Data on point defects in crystals that contain oxygen: change in volume per atom, maximum atomic spin moment and maximum gap near the Fermi level

For each of 8 point defects in crystals that contain oxygen, the table gives the change in volume per atom, maximum atomic spin moment and maximum gap near the Fermi level as calculated with PBEsol in Quantum ESPRESSO.

| crystal | crystal structure | defect | change in volume (%) | max. spin moment of an atom (μB) | max. gap near the Fermi level (eV) |
|---|---|---|---|---|---|
| MgZnO2 | I-42d | 25% Li, +0.75% biaxial strain in the (001) plane | -1.00 | 0.1 | 2.42 |
| NbInO4 | P2/c | Ti-doped, cell of 24 atoms | -0.69 | 0.1 | 3.17 |
| YTaO4 | C2/c | 25% Mo | -0.20 | 0.4 | 2.52 |
| ZnO | zinc blende | 3.7% N | -0.04 | 0.3 | 0.41 |
| HfWO5 | Cc | Ta-doped, cell of 28 atoms | 0.22 | 0.3 | 2.38 |
| In2O3 | R-3c | 12.5% Cd | 0.97 | 0.1 | 0.92 |
| TiMnO3 | R-3 | Sb-doped, cell of 40 atoms | 2.25 | 3.8 | 0.47 |
| SnO2 | I4_1/amd | As-doped, cell of 30 atoms | 4.50 | 0.4 | 0.39 |

Crystals with a larger change in volume per atom tend to have a smaller maximum gap near the Fermi level. One departure from the tendency involves In2O3 with 12.5% Cd and ZnO with 3.7% N. Although In2O3 with 12.5% Cd has the larger change in volume per atom of the two, at 0.97 % against -0.04 %, its maximum gap near the Fermi level of 0.92 eV is larger than the 0.41 eV of ZnO with 3.7% N. The values of maximum gap near the Fermi level span the interval between As-doped SnO2, with 0.39 eV, and Ti-doped NbInO4, with 3.17 eV.